A look at densities of states near the Fermi level in crystals of space group P4/nmm

None of the values below were measured. The densities of states near the Fermi level of these 18 crystals of space group P4/nmm were calculated with PBE in SIESTA 5.4.2. The structures themselves come from an earlier relaxation with PBEsol. The column for mean atomic mass is the exception here: it is read off the formula, not computed.

| crystal | DOS within 0.2 eV of the Fermi level (states/eV per atom) | mean atomic mass (u) |
|---|---|---|
| ZrCd | 0.696 | 101.8 |
| TaMoN | 0.264 | 97.0 |
| ZrTaN | 0.663 | 95.4 |
| TaSiAs | 0.244 | 94.7 |
| SrCu2Sb2 | 0.299 | 91.6 |
| HfAgSi2 | 0.371 | 85.6 |
| YCuAs2 | 0.239 | 75.6 |
| TiRu | 0.837 | 74.5 |
| TaAlN | 0.354 | 74.0 |
| Cu2As | 0.330 | 67.3 |
| ZrAgSi2 | 0.406 | 63.8 |
| TiCu | 0.599 | 55.7 |
| LaNiBN | 0.428 | 55.6 |
| LaVBN | 0.691 | 53.7 |
| TiAgSi2 | 0.445 | 53.0 |
| LaMgBN | 0.330 | 47.0 |
| LiMnAs | 0.693 | 45.6 |
| CaBe2Ge2 | 0.161 | 40.7 |

No clear pattern links mean atomic mass and density of states near the Fermi level among these crystals. In the series TiAgSi2 0.445 states/eV per atom, ZrAgSi2 0.406 states/eV per atom, HfAgSi2 0.371 states/eV per atom, only one element changes, moving down its group, and the density of states near the Fermi level drops every time.